Below are surface energy and mean nearest-neighbour distance of 16 films with (100) faces. All values were calculated with MACE-MPA-0 in MACE.

```
crystal         crystal structure    film  surface energy (J/m²)  mean nearest-neighbour distance (Å)
Pb5Te2Se3(100)               C2/m  12.9 Å                  0.265                                 3.00
CuAu2Pt3(100)                C2/m  17.0 Å                  1.455                                 2.70
Ti2NiSn(100)                 Ama2   6.8 Å                  1.287                                 2.60
SrCu2Ge2(100)              I4/mmm   4.2 Å                  0.835                                 2.58
W3Si5Ge(100)                 Fmm2   6.8 Å                  1.818                                 2.56
Ga3BiAs2(100)               I-4m2   6.3 Å                  0.419                                 2.52
AlIn4SbP4(100)                I-4   4.7 Å                  0.815                                 2.52
ZrTiSi2(100)               Pmn2_1   7.4 Å                  1.874                                 2.50
Al4Ni3Pt(100)                Cmmm   8.7 Å                  1.932                                 2.49
TaVP2(100)                   Imm2   9.6 Å                  2.306                                 2.40
CoNiSiGe(100)                P2_1   4.5 Å                  1.027                                 2.36
RuWN(100)                  P4/nmm   4.2 Å                  2.555                                 2.02
Li3SbO4(100)               I4/mmm   6.2 Å                  0.545                                 2.00
LaNi2B2C(100)              I4/mmm   5.6 Å                  1.566                                 1.87
TiVO4(100)                P-42_1m   9.1 Å                  0.596                                 1.85
SiGeN2O(100)                 P2_1   4.8 Å                  1.511                                 1.66
```

Here the mean nearest-neighbour distance says little about the surface energy. Mean nearest-neighbour distance ranges from 1.66 Å for SiGeN2O(100) to 3.00 Å for Pb5Te2Se3(100).